Calculated electron affinity, minimum direct gap and ionisation energy for sheets that contain selenium

The following table gives the electron affinity, minimum direct gap and ionisation energy for 6 sheets that contain selenium. The values are results of rev-vdW-DF2 calculations run in CP2K 2026.2. The crystal structures had been relaxed with r2SCAN+D3(BJ) beforehand.

| crystal | form | electron affinity (eV) | minimum direct gap (eV) | ionisation energy (eV) |
|---|---|---|---|---|
| ZrHf3Se3S5 | single layer | 5.35 | 0.9 | 6.1 |
| Ga3In3Se4S2 | 2 layers | 4.51 | 1.3 | 5.7 |
| WMoSe4 | 3 layers | 4.03 | 1.3 | 5.1 |
| WMo2Se6 | single layer | 3.90 | 1.5 | 5.4 |
| MoSeS | single layer | 4.21 | 1.6 | 5.8 |
| GaInSeS | 2 layers | 4.01 | 1.9 | 5.5 |

In general, the minimum direct gap is smaller where the electron affinity is larger. A counterexample is provided by MoSeS and WMoSe4. The former has the larger electron affinity, 4.21 eV as opposed to 4.03 eV, but the larger minimum direct gap, 1.6 eV as opposed to 1.3 eV. The minimum direct gap ranges from 0.9 eV for ZrHf3Se3S5 to 1.9 eV for GaInSeS. With an electron affinity of 4.03 eV, WMoSe4 is nearly matched by GaInSeS (4.01 eV) in this respect, yet the minimum direct gap differs markedly, being 1.3 eV for WMoSe4 and 1.9 eV for GaInSeS.